## Crystals of space group P-6m2 that contain tin compared by density and density of states near the Fermi level

For 6 crystals of space group P-6m2 that contain tin, the density and density of states near the Fermi level shown below come from calculations with PBE, run in GPAW.

```
crystal,density (g/cm³),DOS within 0.2 eV of the Fermi level (states/eV per atom)
NiCuSn2,8.2,0.400
Mn3Al3IrSn,8.1,0.683
Cu2AgSn,8.0,0.440
Al2AgPdSn2,6.7,0.337
Ba2Sn2Te3Se3,5.6,0.391
BaNa2SnO4,4.2,0.100
```

By and large, the higher the density, the higher the density of states near the Fermi level. NiCuSn2 and Mn3Al3IrSn go against this tendency. NiCuSn2 has the higher density (8.2 g/cm³ against 8.1 g/cm³), yet its density of states near the Fermi level is lower than that of Mn3Al3IrSn: 0.400 states/eV per atom compared with 0.683 states/eV per atom. Although Mn3Al3IrSn and Cu2AgSn share nearly the same density (8.1 g/cm³ and 8.0 g/cm³), they differ clearly in density of states near the Fermi level, with 0.683 states/eV per atom and 0.440 states/eV per atom. NiCuSn2 tops the list for density with 8.2 g/cm³, while BaNa2SnO4 comes last with 4.2 g/cm³.

Whether all of these crystals can be made is a question such calculations do not answer, and a few exist only on paper.